## The electron affinity, band gap and ionisation energy of films that contain tellurium

The table lists the electron affinity, band gap and ionisation energy of 12 films that contain tellurium, calculated with r2SCAN in VASP 6.6.1. The crystal structures were relaxed beforehand with PBE.

\begin{tabular}{lrrrrr}
\hline
crystal & crystal structure & film & electron affinity (eV) & band gap (eV) & ionisation energy (eV) \\
\hline
MgTe(10-10) & wurtzite & 8.0 Å & 3.08 & 3.04 & 6.1 \\
BeTe(11-20) & wurtzite & 16.0 Å & 2.89 & 2.58 & 5.5 \\
Cd5Te4S(11-20) & R3m & 4.6 Å & 3.41 & 2.35 & 5.8 \\
Cd2TeS(11-20) & – & 8 Å, Te at the surface & 3.73 & 2.24 & 6.0 \\
CdTe(10-10) & wurtzite & 16.2 Å & 4.09 & 1.48 & 5.6 \\
NaBiTe2(11-20) & R-3m & 9.0 Å & 3.64 & 1.45 & 5.1 \\
Pb3TeSe2(100) & Immm & 12.8 Å & 3.42 & 1.32 & 4.7 \\
Pb2TeSe(11-20) & R-3m & 9.0 Å & 3.67 & 1.31 & 5.0 \\
Cd3Hg2Te4Se(100) & I-4m2 & 9.3 Å & 4.23 & 1.18 & 5.4 \\
GeSnSb2Te5(010) & Cm & 6.2 Å & 3.82 & 0.81 & 4.6 \\
In2TeC(11-20) & R3m & 8.0 Å & 4.23 & 0.79 & 5.0 \\
Sn3Te2Se(11-20) & P-3m1 & 8.9 Å & 3.93 & 0.79 & 4.7 \\
\hline
\end{tabular}

The mean band gap is 1.15 eV for the 4 crystals that contain selenium and 1.84 eV for all other crystals in the table. In most pairs of crystals, the one whose ionisation energy is higher also has the larger band gap. Take Cd2TeS(11-20) and BeTe(11-20). The ionisation energy of Cd2TeS(11-20) is higher, 6.0 eV against 5.5 eV, but its band gap, 2.24 eV, is smaller than that of BeTe(11-20), 2.58 eV.